The volume per atom and density of the 11 crystals that contain antimony in the following table are calculated values, obtained with PET-MAD-S 1.6 as implemented in UPET 0.3.1. The mean atomic mass needs no calculation of the crystal and is obtained from the formula alone.

```
crystal	mean atomic mass (u)	volume per atom (Å³)	density (g/cm³)
RbK2Au3Sb2 (R3m)	125	31.7	6.54
In7Sb2As4P (R3m)	98	29.8	5.49
AlGa6InSb8 (F-43m)	96	29.7	5.35
Ga6Sb5As (Cm)	92	27.8	5.48
Ga5Sb3As2 (R3m)	86	26.5	5.42
La2SbClF2 (P4mm)	79	22.2	5.89
CaZrSi2Sb2 (Imm2)	72	24.0	4.97
Mg2AgSb (Heusler)	70	21.0	5.50
AlIn2SbN2 (I-4m2)	68	18.3	6.15
Cu3SbS4 (I-43m)	55	17.6	5.20
B3SbAs2 (Cc)	51	15.1	5.59
```

Of all the crystals in the table, RbK2Au3Sb2 shows the largest volume per atom (31.7 Å³) and B3SbAs2 the smallest (15.1 Å³). There is a general tendency for the mean atomic mass to be higher in crystals whose volume per atom is larger. CaZrSi2Sb2 and La2SbClF2 go against this: CaZrSi2Sb2 has the larger volume per atom of the two (24.0 Å³ against 22.2 Å³), yet its mean atomic mass is lower (72 u against 79 u). A mean volume per atom of 28.0 Å³ is found for the 3 crystals that contain gallium, against 22.5 Å³ for all other entries.